**Table of crystals that contain nitrogen with refractive index, lattice thermal conductivity at 300 K, formation energy and shear modulus**

The table lists refractive index, lattice thermal conductivity at 300 K, formation energy and shear modulus for 10 crystals that contain nitrogen. I calculated all values with PBEsol in VASP 6.6.1.

| crystal | structure | long-wavelength refractive index | lattice thermal conductivity at 300 K (W/(m K)) | formation energy (eV/atom) | shear modulus (GPa) |
|---|---|---|---|---|---|
| Sc2Al3InN6 | P-3m1 | 2.8 | 12.8 | -1.278 | 151.8 |
| Lu2InN3 | P-3m1 | 3.1 | 14.3 | -1.250 | 110.4 |
| AlGa2N3 | P3m1 | 2.3 | 128.2 | -0.918 | 110.2 |
| Y2ScInN4 | R-3m | 3.1 | 8.3 | -1.404 | 108.6 |
| YScIn2N4 | R3m | 3.1 | 7.0 | -0.904 | 107.7 |
| YInN2 | I4_1/amd | 3.1 | 9.0 | -0.866 | 97.7 |
| LiMgN | half-Heusler | 2.2 | 20.3 | -0.731 | 85.8 |
| Zr3Ge3N8 | R-3m | 3.1 | 5.6 | -0.714 | 76.0 |
| ScAl2InN4 | I-4 | 2.5 | 36.8 | -1.150 | 70.7 |
| Zr2N2O | I4/mmm | 2.4 | 23.4 | -2.230 | 38.6 |

A higher lattice thermal conductivity at 300 K tends to go with a lower refractive index, though not in every case. Compare ScAl2InN4 and LiMgN. The lattice thermal conductivity at 300 K of ScAl2InN4 is higher (36.8 W/(m K) against 20.3 W/(m K)), but its refractive index, 2.5, is higher than that of LiMgN, 2.2.

Of all entries, AlGa2N3 has the highest lattice thermal conductivity at 300 K (128.2 W/(m K)) and Zr3Ge3N8 the lowest (5.6 W/(m K)). 3 crystals contain aluminium. Their lattice thermal conductivity at 300 K averages 59.3 W/(m K), against 12.6 W/(m K) for the remaining ones.